This page lists the defect formation energy and maximum gap near the Fermi level of 13 point defects in crystals that contain aluminium. I calculated all values with r2SCAN in GPAW.

```
crystal      crystal structure                                            defect  defect formation energy (eV)  max. gap near the Fermi level (eV)
AlIn2N3                   P3m1        In vacancy (site 3 of 4), cell of 35 atoms                          6.41                                 0.3
Al2PN                      R3m                 Al interstitial, cell of 29 atoms                          2.57                                 0.4
AlIn2As3                 I-4m2                 Al interstitial, cell of 31 atoms                          3.45                                 0.4
AlIn2P3                   P3m1                 Ar interstitial, cell of 25 atoms                          4.75                                 0.4
AlGa5Sb6                  P3m1                 Al interstitial, cell of 37 atoms                          2.56                                 0.5
Al4InAs2P3                 R3m                 Al interstitial, cell of 31 atoms                          3.51                                 0.6
Al4In2As3P3                 Cm  P-on-Al antisite (site 3 of 4), cell of 36 atoms                          3.22                                 0.7
Al5InAs5P                   Cm        As vacancy (site 1 of 5), cell of 35 atoms                          3.92                                 0.8
Al3Ga2Sb5                 Imm2               Al-on-Ga antisite, cell of 30 atoms                         −0.07                                 1.3
Al2TeSe                      –               Te vacancy, sheet, cell of 35 atoms                          2.41                                 1.3
AlAs               zinc blende                 Li interstitial, cell of 55 atoms                          0.48                                 1.8
Al2InB5N8                I-4m2  Al-on-B antisite (4-fold site), cell of 32 atoms                         −1.51                                 3.7
Al2SiO5                   Pnma                 He interstitial, cell of 33 atoms                          0.97                                 6.2
```

The largest maximum gap near the Fermi level in the table belongs to the He interstitial in Al2SiO5 (6.2 eV), the smallest to the In vacancy in AlIn2N3 (0.3 eV). On the whole, defect formation energy falls as maximum gap near the Fermi level rises in this table, with some exceptions.

One exception is the As vacancy in Al5InAs5P: its maximum gap near the Fermi level is larger than that of the Al interstitial in Al2PN (0.8 eV against 0.4 eV), yet its defect formation energy is higher (3.92 eV against 2.57 eV). A further case is the P-on-Al antisite in Al4In2As3P3 compared with the Al interstitial in AlGa5Sb6. Its maximum gap near the Fermi level is larger (0.7 eV versus 0.5 eV), and still the defect formation energy comes out higher for the P-on-Al antisite in Al4In2As3P3, at 3.22 eV against 2.56 eV for the Al interstitial in AlGa5Sb6. For the defects, I used the neutral state and the pure elements as the source and sink of atoms.